Calculated band gaps for 8 crystals of space group Pm that contain germanium follow. Method: revPBE, program: SIESTA 5.4.2. These calculations start from structures relaxed with PBEsol. The mean atomic mass column comes from the chemical formula, not from the calculations.

```
crystal       mean atomic mass (u)  band gap (eV)
Ni3IrSi3Ge                      66          0.000
VNi2Pd3SiGe2                    73          0.000
Ni2Pt2Si3Ge                     83          0.000
Si2GeSn3N8                      43          1.286
HfSiGe2O8                       40          1.780
HfTiSiGeO8                      38          1.829
Si3Ge3N8                        30          3.479
Si5GeN8                         23          4.098
```

The table shows mean atomic mass falling as band gap rises. Crystals with a larger band gap mostly have a lower mean atomic mass. Averaged over the 3 crystals that contain nickel, band gap is 0.000 eV. Over the remaining crystals it is 2.494 eV.